**Results for crystals of space group Cm: density, mean nearest-neighbour distance and formation energy**

I've put the density, mean nearest-neighbour distance and formation energy of 16 crystals of space group Cm into the table below. The figures come from PBEsol calculations run in the unnamed plane-wave code.

| crystal | density (g/cm³) | mean nearest-neighbour distance (Å) | formation energy (eV/atom) |
|---|---|---|---|
| Ta3NbO8 | 8.2 | 1.956 | -2.602 |
| Ta5NbN6 | 13.3 | 2.074 | -1.340 |
| Cr2WMo5N8 | 9.7 | 2.076 | -0.576 |
| ZnSn5O6 | 5.7 | 2.082 | -1.256 |
| Zr3W3C5 | 10.9 | 2.119 | -0.528 |
| Hf2Ti3NbN6 | 9.1 | 2.127 | -1.773 |
| AlIn4Sb2N3 | 6.5 | 2.224 | -0.091 |
| Co3Ni3Sn4Te3S | 8.2 | 2.409 | -0.166 |
| AlGa3In2As6 | 5.2 | 2.475 | -0.264 |
| HfTi2VSi8 | 5.4 | 2.485 | -0.580 |
| Sr5V5Si6 | 3.8 | 2.504 | -0.078 |
| AlIn4Sb2P3 | 5.0 | 2.537 | -0.164 |
| Mg5CdSe6 | 3.7 | 2.574 | -1.105 |
| AlIn4Sb2As3 | 5.4 | 2.608 | -0.160 |
| TaNbVTe6 | 8.1 | 2.680 | -0.411 |
| GaIn7Sb7As | 5.7 | 2.733 | -0.084 |

GaIn7Sb7As has the largest mean nearest-neighbour distance in the table, at 2.733 Å, and Ta3NbO8 the smallest, at 1.956 Å. The table suggests that the density tends to be lower in crystals whose mean nearest-neighbour distance is larger, at least as a rule. Take TaNbVTe6 and AlGa3In2As6, which do not fit: the mean nearest-neighbour distance of TaNbVTe6 is larger (2.680 Å, against 2.475 Å for AlGa3In2As6), whilst its density is higher (8.1 g/cm³, against 5.2 g/cm³). In AlIn4Sb2N3 2.224 Å, AlIn4Sb2P3 2.537 Å, AlIn4Sb2As3 2.608 Å, where only one element moves down its group, the mean nearest-neighbour distance goes up steadily. Whether all of these crystals can be made is not something calculations like these can settle. Some of them exist only on paper.